Calculations with r2SCAN in VASP supplied the distance to the site's neighbours, maximum gap near the Fermi level and change in volume per atom shown below for 9 magnesium-doped crystals.

```
crystal     crystal structure                      defect  mean distance to neighbours (Å)  max. gap near the Fermi level (eV)  change in volume (%)
ZnS                    P6_3mc  Mg-doped, cell of 36 atoms                           2.4166                                2.79                 0.871
K2NaAlF6                Fm-3m  Mg-doped, cell of 40 atoms                           2.1306                                7.82                 0.513
BaSi2                    Pnma  Mg-doped, cell of 24 atoms                           2.6799                                0.61                 0.474
CdGeP2                  I-42d  Mg-doped, cell of 32 atoms                           2.5328                                1.37                -0.292
AlGaIn4Sb6                 Pm  Mg-doped, cell of 24 atoms                           2.7802                                0.26                -0.464
Al2GaIn2P5                 Cm  Mg-doped, cell of 30 atoms                           2.5043                                1.86                -0.468
NaYS2                    R-3m  Mg-doped, cell of 28 atoms                           2.7322                                2.60                -3.226
CsCdF3       cubic perovskite  Mg-doped, cell of 35 atoms                           2.0441                                4.39                -3.338
Cs2AgBiBr6              Fm-3m  Mg-doped, cell of 40 atoms                           2.7149                                1.57                -3.552
```

At one end of the range stands Mg-doped AlGaIn4Sb6, with a distance to the site's neighbours of 2.7802 Å. At the other stands Mg-doped CsCdF3, with 2.0441 Å. As a rule, though not without exceptions, the crystals whose distance to the site's neighbours is larger have the smaller maximum gap near the Fermi level. The tendency does not hold for Mg-doped NaYS2 and Mg-doped CdGeP2. With a distance to the site's neighbours of 2.7322 Å, Mg-doped NaYS2 exceeds Mg-doped CdGeP2 (2.5328 Å), while its maximum gap near the Fermi level of 2.60 eV is larger than the 1.37 eV of Mg-doped CdGeP2.